For 17 crystals that contain aluminium I computed the density, transverse speed of sound, elastic constant C13 and elastic constant C11 with MACE-MPA-0 in MACE, and the results are collected in the table below.

| crystal | density (g/cm³) | transverse speed of sound (km/s) | C13 (GPa) | C11 (GPa) |
|---|---|---|---|---|
| AlGa5SbAs5 (P3m1) | 4.9 | 2.465 | 32.6 | 102.56 |
| AlGaIn2Sb4 (P-4m2) | 5.1 | 2.002 | 37.2 | 78.97 |
| Ba3AlO5 (I4/mcm) | 5.4 | 1.763 | 49.7 | 98.47 |
| LuAl5 (P6/mmm) | 4.5 | 2.315 | 51.1 | 119.31 |
| ThAl8Fe4 (I4/mmm) | 5.7 | 3.619 | 56.6 | 251.59 |
| LaAl3Pd2 (P6/mmm) | 6.3 | 2.731 | 66.9 | 140.34 |
| Al4NiPt (I422) | 6.6 | 2.825 | 69.0 | 210.58 |
| Al3CoCu (P3m1) | 4.8 | 4.090 | 75.1 | 230.82 |
| La5AlO9 (R3) | 6.0 | 1.722 | 77.7 | 153.61 |
| ZrZn2Al (P4/mmm) | 6.2 | 3.559 | 77.8 | 205.71 |
| Al4Co3Ni4 (P3m1) | 6.5 | 2.901 | 86.1 | 261.60 |
| ScAlIn2N4 (R3m) | 6.5 | 3.996 | 90.0 | 346.79 |
| Hf2Al3Rh (R-3m) | 8.9 | 2.990 | 90.2 | 233.81 |
| AlPd2Si2 (P-3m1) | 6.3 | 1.650 | 108.8 | 150.73 |
| AlTlNi2 (P4/mmm) | 10.0 | 2.018 | 121.2 | 187.25 |
| Al2RhMo (P4/mmm) | 7.5 | 3.204 | 124.1 | 277.03 |
| NbAlRu2 (P4/mmm) | 8.9 | 3.631 | 179.2 | 428.30 |

Crystals with a higher elastic constant C11 tend to have a higher transverse speed of sound as well, though the trend is not strict. This does not hold for La5AlO9 and AlGa5SbAs5: the elastic constant C11 of La5AlO9 is higher (153.61 GPa compared with 102.56 GPa), but its transverse speed of sound is lower, 1.722 km/s against 2.465 km/s. Al3CoCu has the highest transverse speed of sound in the table at 4.090 km/s, while AlPd2Si2 has the lowest at 1.650 km/s.